Computed density, lattice parameter c and formation energy for a set of crystals of space group I-4 that contain oxygen

The density, lattice parameter c and formation energy given below for 9 crystals of space group I-4 that contain oxygen were obtained from r2SCAN+D3(BJ)-ATM calculations performed with the unnamed plane-wave code.

```
crystal	density (g/cm³)	c (Å)	formation energy (eV/atom)
Zr2HfTiO8	6.782	10.419	-3.6614
LuYV2O8	5.953	11.065	-3.2754
YScV2O8	4.564	10.880	-3.2091
ZrHfTiGeO8	6.966	10.067	-3.1236
BaCaHfSnO6	7.045	8.249	-3.0747
YV2AlO8	4.575	11.008	-2.8850
YV2InO8	5.312	11.033	-2.7694
YV2GaO8	5.024	11.099	-2.6778
HfTiGe2O8	7.026	10.382	-2.6648
```

The density ranges from 4.564 g/cm³ for YScV2O8 to 7.045 g/cm³ for BaCaHfSnO6. The lattice parameter c and the density are inversely correlated in this set: a larger lattice parameter c is mostly accompanied by a lower density.

LuYV2O8 and YScV2O8 depart from this trend: LuYV2O8 has the larger lattice parameter c (11.065 Å against 10.880 Å), yet its density is higher (5.953 g/cm³ against 4.564 g/cm³). LuYV2O8 and YV2AlO8 have almost the same lattice parameter c (11.065 Å and 11.008 Å) but clearly different values of density (5.953 g/cm³ and 4.575 g/cm³).